**Point defects in crystals that contain phosphorus compared by maximum shift of a host atom and outward shift of the neighbours**

For 8 point defects in crystals that contain phosphorus, the maximum shift of a host atom and outward shift of the neighbours were calculated with PET-OMAD-S+D3(BJ), using UPET 0.3.1. The results are collected in the table that follows.

| crystal | crystal structure | defect | max. shift of a host atom (Å) | mean outward shift of neighbours (Å) |
|---|---|---|---|---|
| Al4SbP3 | Cm | P-on-Al antisite (site 4 of 4), cell of 32 atoms | 0.06 | -0.05 |
| AlGaInP3 | Imm2 | In-on-Ga antisite, cell of 30 atoms | 0.16 | 0.15 |
| TaNbP2 | Pc | Ta-on-Nb antisite, cell of 32 atoms | 0.00 | 0.00 |
| AlGa2AsP2 | Cm | P-on-As antisite, cell of 36 atoms | 0.07 | -0.07 |
| CuP2 | P2_1/c | P vacancy (4-fold site), cell of 23 atoms | 0.70 | -0.12 |
| Ga5As4P | Imm2 | P-on-As antisite (site 2 of 2), cell of 30 atoms | 0.08 | -0.07 |
| Cu3PSe4 | Pmn2_1 | P vacancy, cell of 31 atoms | 0.48 | -0.27 |
| Al2In3As2P3 | Cm | In vacancy (site 1 of 3), cell of 29 atoms | 0.59 | -0.48 |

- Crystals with a larger maximum shift of a host atom tend, on the whole, to have a smaller outward shift of the neighbours.
- One departure from the rule concerns the In-on-Ga antisite in AlGaInP3 and the P-on-Al antisite in Al4SbP3. Although the In-on-Ga antisite in AlGaInP3 has the larger maximum shift of a host atom (0.16 Å, compared with 0.06 Å), its outward shift of the neighbours of 0.15 Å is larger than the -0.05 Å of the P-on-Al antisite in Al4SbP3.
- The 3 crystals that contain gallium have a mean maximum shift of a host atom of 0.10 Å, the others one of 0.37 Å.